**A comparison of band gap and mean nearest-neighbour distance in films with (10-10) faces that contain sulfur**

The table gives calculated values of the band gap and mean nearest-neighbour distance for 10 films with (10-10) faces that contain sulfur. The calculations were done in VASP with PBE.

```
crystal             crystal structure                     film  band gap (eV)  mean nearest-neighbour distance (Å)
Cd3Te2S(10-10)                      –   12 Å, S at the surface           0.96                                 2.68
Ti3S2O(10-10)                       –    8 Å, O at the surface           0.00                                 2.30
Zn4S3O(10-10)                       –   13 Å, O at the surface           1.60                                 2.20
Mn3Zn3Te4S2(10-10)                  –   11 Å, S at the surface           0.00                                 2.56
CdPbSeS(10-10)                 P6_3mc                    7.1 Å           1.58                                 2.66
Ti3TeS2(10-10)                      –   8 Å, Te at the surface           0.00                                 2.46
Zn3Te2S(10-10)                      –   11 Å, S at the surface           1.25                                 2.49
Mg2TeS(10-10)                       –    7 Å, S at the surface           1.42                                 2.76
Hf2S(10-10)                  P6_3/mmc                    8.8 Å           0.00                                 2.57
Zn3SeS2(10-10)                      –  10 Å, Se at the surface           1.77                                 2.35
```

Mg2TeS(10-10) has the largest mean nearest-neighbour distance in the table (2.76 Å), while the smallest mean nearest-neighbour distance belongs to Zn4S3O(10-10) (2.20 Å). The mean nearest-neighbour distance and the band gap do not seem to be related in any clear way for these crystals.